### Crystals of space group P4/mmm: elastic constant C13 and shear modulus

The table lists the elastic constant C13 and shear modulus of 11 crystals of space group P4/mmm. All values were calculated with r2SCAN in the unnamed plane-wave code.

```
crystal,C13 (GPa),shear modulus (GPa)
NiIr3,243.8,194
HfTi3C4,118.6,190
Ta2SiC,86.6,127
Al6Co3PtRu2,136.5,114
TiAlW2,116.6,89
Ta2AlCu,130.5,74
TaNbW2,188.2,71
CaMgHf2P4,38.8,67
Mg5ZnS6,48.1,57
TiSF2,25.4,56
SrCaS2,21.0,38
```

A higher elastic constant C13 tended to go with a higher shear modulus in this table. TaNbW2 and Ta2SiC did not fit this. The elastic constant C13 of TaNbW2 was higher (188.2 GPa against 86.6 GPa), but its shear modulus, 71 GPa, was lower than the 127 GPa of Ta2SiC. Al6Co3PtRu2 compared with HfTi3C4 is an exception too. Although the elastic constant C13 of Al6Co3PtRu2 is higher (136.5 GPa against 118.6 GPa), its shear modulus is lower: 114 GPa against 190 GPa. The shear modulus ranged from 38 GPa for SrCaS2 to 194 GPa for NiIr3. Averaged over the 3 crystals that contain sulfur, the shear modulus was 50 GPa. For the remaining crystals the mean was 116 GPa.